# Crystals of four elements: effective electron mass, band gap and mean nearest-neighbour distance

What follows is a table of 8 crystals of four elements together with their effective electron mass, band gap and mean nearest-neighbour distance. The values are not measured but calculated, using r2SCAN as implemented in VASP 6.6.1.

| crystal | structure | electron mass (mₑ) | band gap (eV) | mean nearest-neighbour distance (Å) |
|---|---|---|---|---|
| Y3Sc2AlN6 | P3m1 | 0.27 | 0.568 | 2.300 |
| SrLi4CS | P-6m2 | 0.30 | 0.624 | 2.264 |
| ZrSn2Pb3O9 | Cmmm | 0.33 | 3.135 | 2.179 |
| Mg2ZnSnO4 | I4mm | 0.35 | 2.180 | 2.067 |
| Al2Ga2InP5 | R3m | 0.37 | 1.555 | 2.378 |
| YTaPb2O6 | Pmm2 | 0.40 | 2.478 | 2.061 |
| BaHf2PbO6 | Amm2 | 0.91 | 4.210 | 2.168 |
| Ti2SiSnO8 | Imm2 | 1.67 | 2.078 | 1.864 |

Among these crystals the effective electron mass is largest for Ti2SiSnO8, at 1.67 mₑ, and smallest for Y3Sc2AlN6, at 0.27 mₑ. A tendency can be seen between the two properties, in that a larger mean nearest-neighbour distance usually comes with a smaller effective electron mass. Compare Al2Ga2InP5 and SrLi4CS. Although the mean nearest-neighbour distance of Al2Ga2InP5 is larger (2.378 Å against 2.264 Å), its effective electron mass (0.37 mₑ) is larger than the 0.30 mₑ of SrLi4CS. The 5 crystals that contain oxygen have a mean effective electron mass of 0.73 mₑ, whereas the others average 0.31 mₑ. Although the mean nearest-neighbour distance of ZrSn2Pb3O9 (2.179 Å) is close to that of BaHf2PbO6 (2.168 Å), the two are clearly apart in effective electron mass, with 0.33 mₑ against 0.91 mₑ.